Crystals of space group P31m: density and mean nearest-neighbour distance

For 11 crystals of space group P31m, the density and mean nearest-neighbour distance were calculated with PET-OMat-S using UPET 0.3.1, and the results are given below. No calculation is required for the mean atomic mass, which is fixed by the formula.

```json
[
  {"crystal": "AlGa5Sb6", "density (g/cm³)": 5.09, "mean nearest-neighbour distance (Å)": 2.6897, "mean atomic mass (u)": 92.2},
  {"crystal": "AlGa5As6", "density (g/cm³)": 4.81, "mean nearest-neighbour distance (Å)": 2.4854, "mean atomic mass (u)": 68.8},
  {"crystal": "Al5InSb6", "density (g/cm³)": 4.35, "mean nearest-neighbour distance (Å)": 2.7104, "mean atomic mass (u)": 81.7},
  {"crystal": "Mg5CdTe6", "density (g/cm³)": 3.97, "mean nearest-neighbour distance (Å)": 2.8228, "mean atomic mass (u)": 83.3},
  {"crystal": "Si6Ge5C", "density (g/cm³)": 3.87, "mean nearest-neighbour distance (Å)": 2.2029, "mean atomic mass (u)": 45.3},
  {"crystal": "AlGa5N6", "density (g/cm³)": 5.50, "mean nearest-neighbour distance (Å)": 1.9392, "mean atomic mass (u)": 38.3},
  {"crystal": "Be5CdTe6", "density (g/cm³)": 5.18, "mean nearest-neighbour distance (Å)": 2.4832, "mean atomic mass (u)": 76.9},
  {"crystal": "Fe3Co3NiPd2", "density (g/cm³)": 9.27, "mean nearest-neighbour distance (Å)": 2.5126, "mean atomic mass (u)": 68.4},
  {"crystal": "Mg2Zn3CdO6", "density (g/cm³)": 4.82, "mean nearest-neighbour distance (Å)": 2.0071, "mean atomic mass (u)": 37.8},
  {"crystal": "Cd6Te5Se", "density (g/cm³)": 5.47, "mean nearest-neighbour distance (Å)": 2.7947, "mean atomic mass (u)": 116.0},
  {"crystal": "AlGa5P6", "density (g/cm³)": 3.72, "mean nearest-neighbour distance (Å)": 2.3818, "mean atomic mass (u)": 46.8}
]
```

The largest mean nearest-neighbour distance in the table is found for Mg5CdTe6 (2.8228 Å), the smallest for AlGa5N6 (1.9392 Å). For most crystals in the table, a higher mean atomic mass is accompanied by a larger mean nearest-neighbour distance. An exception to this tendency is Be5CdTe6: its mean atomic mass is higher than that of Fe3Co3NiPd2 (76.9 u against 68.4 u), yet its mean nearest-neighbour distance is smaller (2.4832 Å against 2.5126 Å).